This table contains 9 crystals that contain iron with their formation energies, calculated with LDA in VASP 6.6.1. Mean atomic masses are obtained from the formulas and are independent of the calculations.

```
crystal               formation energy (eV/atom)  mean atomic mass (u)
TaFeP (Pnma)                               -1.03                    89
Fe2Ni3 (R-3m)                              -0.02                    58
Fe2Co5Ni2Si (P4/mmm)                       -0.08                    55
Fe3RuSi4 (R3)                              -0.68                    48
Li4Fe4TeSe3S4 (P3m1)                       -0.55                    46
Ti2FeS4 (C2/m)                             -1.41                    40
Fe4Si3C (R3)                               -0.33                    40
RbVFeO6 (Imma)                             -1.87                    32
V4FeCuO12 (P-1)                            -2.29                    29
```

Of all entries, Fe2Ni3 has the highest formation energy, at -0.02 eV/atom, and V4FeCuO12 the lowest, at -2.29 eV/atom. The data show a general tendency for formation energy to increase as mean atomic mass increases. One exception: mean atomic mass is 89 u for TaFeP and 40 u for Fe4Si3C, while formation energy is -1.03 eV/atom for TaFeP and -0.33 eV/atom for Fe4Si3C, so the formation energy of TaFeP is lower despite its higher mean atomic mass. Crystals that contain silicon (3 entries) have a mean formation energy of -0.36 eV/atom, the others one of -1.20 eV/atom.